### Calculated density and mean nearest-neighbour distance of crystals of four elements

This table collects calculated density and mean nearest-neighbour distance for 10 crystals of four elements, obtained with PBE in VASP 6.6.1. The mean atomic mass is not a result of the calculations but follows from the formula.

| crystal | density (g/cm³) | mean nearest-neighbour distance (Å) | mean atomic mass (u) |
|---|---|---|---|
| Al2InBN4 (Cm) | 4.6 | 1.77 | 29 |
| NaTi2BiO6 (C2/m) | 4.5 | 1.95 | 42 |
| AlGa2BAs4 (P3m1) | 4.7 | 2.34 | 60 |
| La2VMoN4 (P-6m2) | 8.0 | 2.24 | 60 |
| AlIn2AsP2 (Imm2) | 4.3 | 2.46 | 66 |
| MoTeBr2N2 (P-6m2) | 6.1 | 2.37 | 69 |
| TiAlCoIr (Pmmm) | 10.0 | 2.61 | 82 |
| AlIn3Sb2As2 (Pmm2) | 5.1 | 2.66 | 96 |
| Ta2W2C3N (Fmm2) | 14.8 | 2.21 | 97 |
| InGeSbTe4 (I-4m2) | 6.1 | 2.95 | 117 |

A higher mean atomic mass mostly goes with a larger mean nearest-neighbour distance in this table. Ta2W2C3N and AlIn2AsP2 are one exception to this tendency: Ta2W2C3N has the higher mean atomic mass (97 u against 66 u), yet its mean nearest-neighbour distance is smaller (2.21 Å against 2.46 Å). The values of mean nearest-neighbour distance span from 2.95 Å for InGeSbTe4 down to 1.77 Å for Al2InBN4.